Calculated Poisson's ratio, heat capacity at 300 K and bulk modulus of crystals that contain tantalum

The table lists the Poisson's ratio, heat capacity at 300 K and bulk modulus of 10 crystals that contain tantalum. All values were calculated with PBEsol in VASP 6.6.1.

| crystal | structure | Poisson's ratio | isobaric heat capacity at 300 K (J/(K·mol of atoms)) | bulk modulus (GPa) |
|---|---|---|---|---|
| TaPdSi | Pnma | 0.32 | 23.20 | 224.06 |
| TaNbAl6 | Cmmm | 0.18 | 22.21 | 136.82 |
| TaNb3P4 | C2 | 0.26 | 21.45 | 207.77 |
| TaNbMo2 | Cmmm | 0.35 | 24.03 | 238.04 |
| TaNbRu2Sb2 | P-4m2 | 0.33 | 23.56 | 190.45 |
| Ta3Mo | Fm-3m | 0.36 | 24.90 | 225.94 |
| Ta3Au | Pm-3n | 0.35 | 25.43 | 220.90 |
| TaP2 | C2/m | 0.22 | 21.60 | 176.88 |
| TaMo | Cmmm | 0.34 | 24.23 | 246.03 |
| TaWN | P4/nmm | 0.27 | 20.92 | 344.81 |

Ta3Mo has the highest Poisson's ratio in the table, at 0.36. TaNbAl6 has the lowest, at 0.18. Where the heat capacity at 300 K is higher, the Poisson's ratio is usually higher too. TaNbAl6 and TaWN form an exception. TaNbAl6 has the higher heat capacity at 300 K of the two, with 22.21 J/(K·mol of atoms) against 20.92 J/(K·mol of atoms). Its Poisson's ratio, however, is lower, with 0.18 against 0.27. The mean Poisson's ratio is 0.35 for the 3 crystals that contain molybdenum. It is 0.28 for all other crystals.